Here you will find calculated values of the density, product of resistivity and mean free path and basal-plane phonon-limited resistivity at 300 K for 10 crystals of space group I4_1/amd. The calculations were done with r2SCAN in the unnamed code.

| crystal | density (g/cm³) | resistivity × mean free path (×10⁻¹⁶ Ω m²) | basal-plane phonon-limited resistivity at 300 K (μΩ cm) |
|---|---|---|---|
| Sc2N | 3.60 | 18.7 | 111.34 |
| LaGa2 | 6.47 | 16.7 | 67.12 |
| Sc2O | 3.78 | 25.8 | 63.91 |
| NbAl | 5.93 | 13.0 | 31.64 |
| TiAl | 3.83 | 22.7 | 28.89 |
| MoB2 | 7.51 | 6.5 | 27.02 |
| Sn | 7.15 | 8.6 | 9.40 |
| NbB2 | 6.88 | 6.3 | 9.20 |
| TaB2 | 12.32 | 6.1 | 8.88 |
| Si | 3.06 | 6.5 | 6.90 |

The product of resistivity and mean free path ranges from 6.1 ×10⁻¹⁶ Ω m² for TaB2 to 25.8 ×10⁻¹⁶ Ω m² for Sc2O. Crystals with a larger product of resistivity and mean free path mostly have a higher basal-plane phonon-limited resistivity at 300 K as well, though not in every case.

Compare Sc2O with Sc2N. Although Sc2O has the larger product of resistivity and mean free path (25.8 ×10⁻¹⁶ Ω m², against 18.7 ×10⁻¹⁶ Ω m² for Sc2N), its basal-plane phonon-limited resistivity at 300 K of 63.91 μΩ cm is lower than the 111.34 μΩ cm of Sc2N. The 3 crystals that contain boron have a mean product of resistivity and mean free path of 6.3 ×10⁻¹⁶ Ω m², and the others one of 16.0 ×10⁻¹⁶ Ω m².